**Crystals that contain chlorine and their minimum direct gaps**

We calculated the minimum direct gaps of 7 crystals that contain chlorine. The method was rVV10. The calculations ran in VASP. These calculations start from structures relaxed with PBEsol. The column with the mean atomic mass needs no calculation. The formula determines it.

```
crystal               minimum direct gap (eV)  mean atomic mass (u)
Rb2CdPbCl6 (P4/mmm)                      2.38                  70.3
Cs4TiSnCl12 (P4/mmm)                     2.30                  62.4
K2HgCl2F2 (I4/mmm)                       3.32                  55.4
CuCl (wurtzite)                          0.52                  49.5
K2CdCl2F2 (I4/mmm)                       4.31                  42.8
K2ZnCl2F2 (I4/mmm)                       4.45                  36.1
K2MgCl2F2 (I4/mmm)                       4.88                  30.2
```

Crystals with a higher mean atomic mass mostly have a smaller minimum direct gap. An exception is Rb2CdPbCl6. Its mean atomic mass of 70.3 u is higher than the 49.5 u of CuCl. Its minimum direct gap of 2.38 eV is larger than the 0.52 eV of CuCl. The minimum direct gap falls steadily in the series K2ZnCl2F2 4.45 eV, K2CdCl2F2 4.31 eV, K2HgCl2F2 3.32 eV. Here one element is replaced by heavier members of its group. Group the crystals by whether they contain potassium. There are 4 that do, with a mean minimum direct gap of 4.24 eV. The others have a mean minimum direct gap of 1.73 eV. K2MgCl2F2 has the largest minimum direct gap, with 4.88 eV. CuCl has the smallest, with 0.52 eV.